## Calculated change in volume per atom and gap between filled and empty levels of point defects in crystals that contain barium

In what follows, 11 point defects in crystals that contain barium are compared by their change in volume per atom and gap between filled and empty levels, all calculated with r2SCAN in the unnamed plane-wave code.

| crystal | crystal structure | defect | change in volume (%) | gap between filled and empty levels (eV) |
|---|---|---|---|---|
| Ba2MgP2 | Ibam | O-doped, cell of 30 atoms | -2.623 | 0.0 |
| BaGeB2O6 | R-3 | 25% Al | 4.312 | 4.0 |
| BaAl2O4 | P6_322 | Zn-doped, cell of 42 atoms | 0.871 | 0.0 |
| BaBBiS4 | P-1 | Zn-doped, cell of 42 atoms | -0.090 | 0.0 |
| Ba2ZrO4 | I4/mmm | Ta-doped, cell of 35 atoms | -0.875 | 0.0 |
| BaSnO3 | cubic perovskite | 16.7% S | 12.492 | 0.7 |
| BaZn2O3 | Immm | 5.56% In | 1.786 | 0.0 |
| Ba3SiO5 | I4/mcm | Sb-doped, cell of 36 atoms | 3.917 | 1.1 |
| BaZrO3 | cubic perovskite | P-doped, cell of 40 atoms | 3.026 | 0.6 |
| Ba3BPO3 | P6_3/mmc | Ge-doped, cell of 48 atoms | 0.469 | 0.0 |
| BaSn2PbO6 | Amm2 | 16.7% F | 10.938 | 0.0 |

A larger gap between filled and empty levels is, for the most part, accompanied by a larger change in volume per atom. One exception is P-doped BaZrO3: its gap between filled and empty levels is larger than that of BaSn2PbO6 with 16.7% F (0.6 eV against 0.0 eV), yet its change in volume per atom, 3.026 %, is smaller than that of BaSn2PbO6 with 16.7% F, 10.938 %. Of the crystals listed, BaSnO3 with 16.7% S has the largest change in volume per atom, 12.492 %, and O-doped Ba2MgP2 the smallest, -2.623 %.